The table below lists band gap and lattice parameter a for 14 crystals of space group P-4m2, calculated with rSCAN in GPAW. The mean atomic mass is not a calculated result. It follows directly from the formula.

```
crystal  mean atomic mass (u)  band gap (eV)  a (Å)
HfSiC2                     58          0.000   3.30
Si3C                       24          0.000   3.43
YGaN2                      47          0.793   3.47
LuTaO4                     70          2.546   3.54
LaTaO4                     64          2.430   3.61
TlCuS2                     83          0.000   3.99
GaAlAs2                    62          1.447   4.02
InCuSe2                    84          0.000   4.12
Ga2SbAs                    84          0.278   4.18
Al2SbAs                    63          1.067   4.19
Hg2SeS                    128          0.000   4.29
HgCdSe2                   118          0.182   4.36
TlCuTe2                   131          0.000   4.47
In2SbAs                   107          0.000   4.48
```

Of all entries, In2SbAs shows the largest lattice parameter a (4.48 Å) and HfSiC2 the smallest (3.30 Å). There is a tendency for mean atomic mass and lattice parameter a to go up together, with some exceptions. For LuTaO4 and GaAlAs2 the order is different: LuTaO4 has the higher mean atomic mass (70 u versus 62 u), while its lattice parameter a (3.54 Å) is smaller than that of GaAlAs2 (4.02 Å). TlCuS2 and Al2SbAs form another exception: TlCuS2 has the higher mean atomic mass (83 u against 63 u), yet its lattice parameter a, 3.99 Å, is smaller than the 4.19 Å of Al2SbAs. Averaged over the 3 crystals that contain antimony, the lattice parameter a is 4.28 Å. For the rest it is 3.87 Å. The series Al2SbAs 4.19 Å, Ga2SbAs 4.18 Å, In2SbAs 4.48 Å shows no steady trend in the lattice parameter a down the group.